**Computed volume per atom and net spin moment per atom outside the frozen 4f shells of selected crystals of four elements**

Listed are 17 crystals of four elements together with their volume per atom and net spin moment per atom outside the frozen 4f shells. The values were calculated in VASP with PBE+U.

| crystal | structure | volume per atom (Å³) | net moment per atom, without frozen 4f (μB) |
|---|---|---|---|
| Pr2Eu2Mg7Ge6 | C2/m | 23.79 | 0.83 |
| SmGdLu2S6 | P2_1/m | 23.01 | 0.70 |
| Gd3Dy10Cu7Rh4 | R3m | 22.94 | 0.93 |
| Li8Nd5Eu2Ge10 | Cmmm | 21.10 | 0.00 |
| Cs3TbV2O8 | P2_1/m | 20.08 | 0.00 |
| Gd2HoGa4Cu4 | C2/m | 18.60 | 1.35 |
| Sr2SmFeO5 | Cmc2_1 | 16.65 | 0.56 |
| KTmCoF6 | P321 | 16.55 | 0.33 |
| Eu2TmTaO6 | Fm-3m | 14.54 | 1.40 |
| SrPrCo3O7 | P2_1 | 14.42 | 0.33 |
| NdGd2AlO6 | Cmc2_1 | 14.29 | 1.40 |
| Gd2Dy2Ni13B4 | Cmmm | 13.51 | 0.67 |
| SrHoFe2O5 | P4/nmm | 13.03 | 0.11 |
| BaErNi2O5 | P4/mmm | 12.70 | 0.33 |
| SrPr2Ni2O7 | Cmcm | 12.62 | 0.17 |
| BaTmMn2O6 | Pmn2_1 | 12.07 | 0.70 |
| Tm2CrPtO6 | P2_1/c | 11.61 | 0.20 |

Separating the 5 crystals that contain gadolinium from the others gives mean net spin moment per atom outside the frozen 4f shells values of 1.01 μB and 0.41 μB respectively. For this set of crystals, knowing the net spin moment per atom outside the frozen 4f shells gives little indication of the volume per atom.